Films that contain nickel compared by surface energy, work function and mean nearest-neighbour distance

The surface energy, work function and mean nearest-neighbour distance listed here for 14 films that contain nickel are calculated values (PBEsol, the unnamed code).

```
crystal          crystal structure    film  surface energy (J/m²)  work function (eV)  mean nearest-neighbour distance (Å)
NiBi(11-20)              NiAs type  10.3 Å                   0.94                4.32                                2.594
NiW(110)                    P4/mmm   5.6 Å                   3.25                4.46                                2.547
La2Ni2Sn(100)               P4/mbm   3.7 Å                   1.17                2.44                                2.502
NiRu(110)                   P4/mmm   7.2 Å                   2.97                5.09                                2.474
NbNiGe2(100)                P4/nmm  11.0 Å                   2.05                4.56                                2.474
TiGaNi(10-10)                P-62m   5.8 Å                   2.46                4.31                                2.454
Al2NiPt(100)                  P2_1   9.5 Å                   1.79                4.61                                2.453
LaNi2Ge2(100)               I4/mmm   8.3 Å                   1.41                3.96                                2.447
Ni4PdPt2(11-20)                R3m   6.6 Å                   2.23                4.88                                2.432
NiPdSi4(11-20)                R-3m   5.9 Å                   1.28                5.04                                2.349
Ni2RuSi6(001)                 Immm   5.8 Å                   1.86                4.97                                2.301
Mg4NiO5(100)                  C2/m   8.6 Å                   3.12                4.15                                1.981
CoNi2O3(001)                  Immm   8.9 Å                   0.92                4.85                                1.957
CoNiB2(100)                 Pmn2_1   8.9 Å                   3.14                5.36                                1.922
```

No pattern connecting surface energy and work function emerges from this table. Of all entries, NiW(110) reaches the highest surface energy, 3.25 J/m², while CoNi2O3(001) has the lowest surface energy, 0.92 J/m². With almost equal surface energies, 3.12 J/m² for Mg4NiO5(100) and 3.14 J/m² for CoNiB2(100), the two crystals still differ clearly in work function: 4.15 eV against 5.36 eV.